**Static permittivity and lattice parameter c for a set of crystals of space group C2/m that contain nitrogen: calculated values**

Calculations with PBEsol in the unnamed plane-wave code were carried out for 15 crystals of space group C2/m that contain nitrogen. The table gives the resulting static permittivity and lattice parameter c. The column for mean atomic mass is computed from the formula of each crystal and is independent of the method used.

| crystal | static relative permittivity | mean atomic mass (u) | c (Å) |
|---|---|---|---|
| Sc2Ga2InN5 | 73.1 | 41.42 | 7.6643 |
| Sc3Ga2InN6 | 54.6 | 39.43 | 5.3273 |
| Y3InN4 | 49.9 | 54.70 | 5.8949 |
| YSc2In2N5 | 46.8 | 47.85 | 8.0244 |
| ScInN2 | 46.8 | 46.95 | 5.5672 |
| Sc3In2N5 | 44.0 | 43.45 | 7.8756 |
| Sc2Al2InN5 | 38.9 | 32.87 | 7.5987 |
| ScAl3Ga2N6 | 32.7 | 29.12 | 5.1402 |
| Al3InN4 | 30.7 | 31.47 | 5.2119 |
| ZrSi4GeN8 | 30.5 | 27.73 | 5.7352 |
| GaAlN2 | 30.1 | 31.18 | 5.0706 |
| Zn2CdC3N6 | 16.1 | 30.27 | 5.0880 |
| ZnCd2C3N6 | 14.2 | 34.19 | 5.1593 |
| Mg2ZnC3N6 | 11.3 | 19.51 | 5.0591 |
| Y2C3N6 | 11.2 | 27.08 | 5.2095 |

- No crystal in the table exceeds the static permittivity of Sc2Ga2InN5, which is 73.1, and none falls below that of Y2C3N6, which is 11.2.
- Crystals with a higher mean atomic mass tend to have a higher static permittivity as well, although the relation is not strict.
- The tendency does not hold for ZnCd2C3N6 and ScAl3Ga2N6: with 34.19 u the mean atomic mass of ZnCd2C3N6 is higher than the 29.12 u of ScAl3Ga2N6, while the static permittivity of ZnCd2C3N6, 14.2, is lower than that of ScAl3Ga2N6, 32.7.